### Computed change in volume per atom and density of states near the Fermi level for a set of point defects in crystals that contain silver

Each row gives the change in volume per atom and density of states near the Fermi level of one of 9 point defects in crystals that contain silver, as calculated with r2SCAN in VASP.

```
crystal    crystal structure                      defect  change in volume (%)  DOS within 0.4 eV of the Fermi level (states/eV per atom)
RbIn6Ag4               P-6m2                    12.5% Hg                  1.80                                                      0.321
In3Ag12Au               Pmmm                    4.17% Cd                  0.48                                                      0.275
SrAg2Ge2              I4/mmm  Ba-doped, cell of 25 atoms                  1.50                                                      0.318
SrAg4Sb2                R-3m  Se-doped, cell of 28 atoms                 -0.88                                                      0.185
Ta2Al5Ag              P4/mmm  Cu-doped, cell of 32 atoms                 -1.23                                                      0.488
Mg2Cd3Ag3              P-6m2  In-doped, cell of 24 atoms                  0.75                                                      0.265
In2Ag3Sn              P4/mmm  Hg-doped, cell of 24 atoms                 -0.21                                                      0.317
AgPt                    R-3m                      25% Li                 -3.13                                                      0.385
Al4Ag3                I4/mmm  Cd-doped, cell of 35 atoms                  1.00                                                      0.291
```

Of all entries, Cu-doped Ta2Al5Ag has the highest density of states near the Fermi level, at 0.488 states/eV per atom, and Se-doped SrAg4Sb2 the lowest, at 0.185 states/eV per atom. Here change in volume per atom and density of states near the Fermi level vary without a clear connection.